For 12 crystals of space group P6_3mc that contain carbon, the density, formation energy and mean nearest-neighbour distance listed here were calculated with SevenNet-0, using SevenNet 0.13.0.

| crystal | density (g/cm³) | formation energy (eV/atom) | mean nearest-neighbour distance (Å) |
|---|---|---|---|
| SiCO4 | 2.1 | −1.7372 | 1.42 |
| CuCSN | 2.9 | 0.0935 | 1.48 |
| SiC | 3.2 | −0.2794 | 1.89 |
| Si2GeC3 | 4.1 | −0.0440 | 1.91 |
| WSiC2 | 8.5 | 0.1737 | 1.92 |
| ZrSi2C3 | 4.1 | −0.1287 | 1.93 |
| GeC | 5.8 | 0.4079 | 1.99 |
| SnC | 6.6 | 0.7401 | 2.20 |
| TiNbInC | 7.1 | −0.6228 | 2.37 |
| ScNbInC | 6.5 | −0.6017 | 2.43 |
| LaNbInC | 7.5 | −0.3327 | 2.53 |
| SnPb2C | 8.5 | 0.8568 | 2.56 |

Broadly, the density and the mean nearest-neighbour distance move in the same direction: the higher the one, the larger the other, with some exceptions. For WSiC2, the density of 8.5 g/cm³ exceeds the 6.5 g/cm³ of ScNbInC, yet its mean nearest-neighbour distance is smaller, 1.92 Å against 2.43 Å, contrary to the trend. Between SiCO4 and SnPb2C lies the full spread in mean nearest-neighbour distance, from 1.42 Å to 2.56 Å.